### Crystals of space group R-3m: elastic constant C44, elastic constant C13, elastic constant C33 and maximum zone-centre phonon frequency without LO shift

This table gives the elastic constant C44, elastic constant C13, elastic constant C33 and maximum zone-centre phonon frequency without LO shift of 10 crystals of space group R-3m. The figures were calculated, using SevenNet-0 within SevenNet 0.13.0.

```
crystal,C44 (GPa),C13 (GPa),C33 (GPa),"max. phonon at Γ, no LO shift (cm⁻¹)"
Cs2Sc2SO3,8.3,31.96,70,789.5
YAl4N5,116.9,110.61,565,740.2
Zn2Al3InO8,64.0,100.39,322,665.6
YSc4N5,100.7,119.35,336,640.7
BaReF6,12.8,36.81,81,584.2
Zr5Hf2N7,123.2,215.65,363,497.8
ZnBeS2,14.7,34.13,184,450.0
Co2Ni2RuSi10,21.8,158.76,218,376.1
FePd,45.7,69.20,442,239.6
Pb2TeO,26.2,44.04,74,172.5
```

Across the table, the elastic constant C13 does not follow the maximum zone-centre phonon frequency without LO shift in any clear way. The highest maximum zone-centre phonon frequency without LO shift in the table belongs to Cs2Sc2SO3, at 789.5 cm⁻¹, and the lowest to Pb2TeO, at 172.5 cm⁻¹. Some of these crystals exist only on paper, and calculations of this kind do not show whether all of them can be made.